Here we collect 9 crystals that contain zinc together with their mean nearest-neighbour distance, formation energy and density. Every value was calculated with PET-OMat-S, using UPET 0.3.1.

```
crystal             mean nearest-neighbour distance (Å)  formation energy (eV/atom)  density (g/cm³)
MgZn5S6 (Cm)                                       2.36                     -0.9123              3.6
MnZnCdS3 (Imm2)                                    2.42                     -0.6680              4.0
Mg2Zn2Te2SeS (Pm)                                  2.53                     -0.8148              4.1
Sr2ZnAsP (Cmc2_1)                                  2.74                     -0.9568              4.3
ZnAl2GeN4 (Pm)                                     1.88                     -0.8070              4.6
Zn2TeS (P3m1)                                      2.45                     -0.5703              4.9
Ba2ZnN2 (I4/mmm)                                   2.16                     -0.4845              5.3
Zn2Pb2SeS3 (P3m1)                                  2.56                     -0.5370              5.4
Zn2HgTe2Se (I-4m2)                                 2.64                     -0.4093              6.2
```

As a rule of thumb, a higher density goes with a higher formation energy in this table, with some exceptions. One exception: Sr2ZnAsP has a higher density than MnZnCdS3 (4.3 g/cm³ against 4.0 g/cm³), while its formation energy is lower (-0.9568 eV/atom against -0.6680 eV/atom). The formation energy is highest for Zn2HgTe2Se, at -0.4093 eV/atom, and lowest for Sr2ZnAsP, at -0.9568 eV/atom.